The following table contains the maximum zone-centre phonon frequency without LO shift, Young's modulus, elastic constant C11 and Debye temperature of 7 crystals of two elements. All values are calculated, using bond-order in LAMMPS.

\begin{tabular}{lrrrr}
\hline
crystal & max. phonon at Γ, no LO shift (cm⁻¹) & Young's modulus (GPa) & C11 (GPa) & elastic Debye temperature (K) \\
\hline
CdTe (zinc blende) & 184.46 & 41.38 & 52 & 169 \\
CdTe (wurtzite) & 184.59 & 41.48 & 59 & 169 \\
CdSe (zinc blende) & 226.50 & 49.69 & 71 & 198 \\
ZnTe (zinc blende) & 241.28 & 56.24 & 78 & 210 \\
ZnTe (wurtzite) & 241.73 & 57.40 & 88 & 212 \\
GaAs (zinc blende) & 305.46 & 103.75 & 118 & 325 \\
GaAs (wurtzite) & 308.93 & 103.80 & 132 & 325 \\
\hline
\end{tabular}

The mean Debye temperature is 190 K among the 4 crystals that contain tellurium and 283 K among those that do not. There is a general tendency for the Young's modulus to be higher in crystals whose Debye temperature is higher.